**Calculation of lattice parameter b and band gap for crystals of space group P2**

In the table, calculated values of the lattice parameter b and band gap are given for 7 crystals of space group P2. The calculations were performed with the unnamed code at the r2SCAN+rVV10 level.

```json
[
  {"crystal": "SnSiO4", "b (Å)": 4.863, "band gap (eV)": 3.262},
  {"crystal": "TiSi3Sn2O12", "b (Å)": 4.970, "band gap (eV)": 4.005},
  {"crystal": "SiGeSn2O8", "b (Å)": 5.431, "band gap (eV)": 2.964},
  {"crystal": "HfSiSn2O8", "b (Å)": 5.555, "band gap (eV)": 3.280},
  {"crystal": "SiSn2PbO8", "b (Å)": 5.639, "band gap (eV)": 1.518},
  {"crystal": "MgMnW2O8", "b (Å)": 5.692, "band gap (eV)": 1.545},
  {"crystal": "HfTiCl8", "b (Å)": 7.243, "band gap (eV)": 2.614}
]
```

The largest band gap in the table is found for TiSi3Sn2O12 (4.005 eV), and the smallest for SiSn2PbO8 (1.518 eV). The band gap and the lattice parameter b are found to change in opposite directions in most cases. A departure from this tendency is seen for HfTiCl8 and SiSn2PbO8. Although the band gap of HfTiCl8 (2.614 eV) is larger than that of SiSn2PbO8 (1.518 eV), its lattice parameter b is larger, at 7.243 Å against 5.639 Å.